We ran SevenNet-l3i5 calculations in SevenNet for 8 crystals of space group P-4m2 that contain cobalt. The table shows the resulting volume per atom and density. The mean atomic mass is not a calculated result. It follows from the formula.

| crystal | volume per atom (Å³) | mean atomic mass (u) | density (g/cm³) |
|---|---|---|---|
| MnFeCo3Ni3 | 11.007 | 58 | 8.74 |
| NbFeCo3Cu3 | 12.060 | 65 | 8.88 |
| Ti3NbCo8 | 12.382 | 59 | 7.91 |
| Co3Ni3Cu2 | 11.124 | 60 | 8.96 |
| Li2VCoP2 | 14.050 | 31 | 3.66 |
| V2Co2SiGe | 13.785 | 53 | 6.43 |
| CoNi3PdPt3 | 13.206 | 116 | 14.57 |
| FeCo3Pt4 | 13.270 | 127 | 15.85 |

The density and the mean atomic mass mostly go together: a higher density usually means a higher mean atomic mass. Compare MnFeCo3Ni3 and Ti3NbCo8. MnFeCo3Ni3 has a higher density (8.74 g/cm³, against 7.91 g/cm³ for Ti3NbCo8), but a lower mean atomic mass (58 u, against 59 u). The volume per atom of Ti3NbCo8 is 12.382 Å³, and that of MnFeCo3Ni3 is 11.007 Å³. This is why Ti3NbCo8 is less dense despite its heavier atoms. Density is mean atomic mass divided by volume per atom. The density is highest for FeCo3Pt4, with 15.85 g/cm³, and lowest for Li2VCoP2, with 3.66 g/cm³.